## Lattice parameter a and density of crystals with the Heusler structure that contain silicon

Using VASP 6.6.1 at the LDA level, the lattice parameter a and density were computed for 8 crystals with the Heusler structure that contain silicon, and the table below reports them. The mean atomic mass is not a calculated result. It follows directly from the chemical formula.

| crystal | mean atomic mass (u) | a (Å) | density (g/cm³) |
|---|---|---|---|
| LiIr2Si | 105 | 5.7402 | 14.730 |
| Co2RuSi | 62 | 5.6454 | 9.119 |
| VCo2Si | 49 | 5.5505 | 7.648 |
| CrCo2Si | 49 | 5.5213 | 7.811 |
| AlFe2Si | 42 | 5.5138 | 6.608 |
| MnCo2Si | 50 | 5.5129 | 7.964 |
| FeCo2Si | 50 | 5.4891 | 8.104 |
| LiCo2Si | 38 | 5.3589 | 6.599 |

For most pairs of crystals in the table, the one whose mean atomic mass is higher also has the higher density. Among all entries, LiIr2Si shows the highest density and LiCo2Si the lowest density, with values of 14.730 g/cm³ and 6.599 g/cm³ respectively.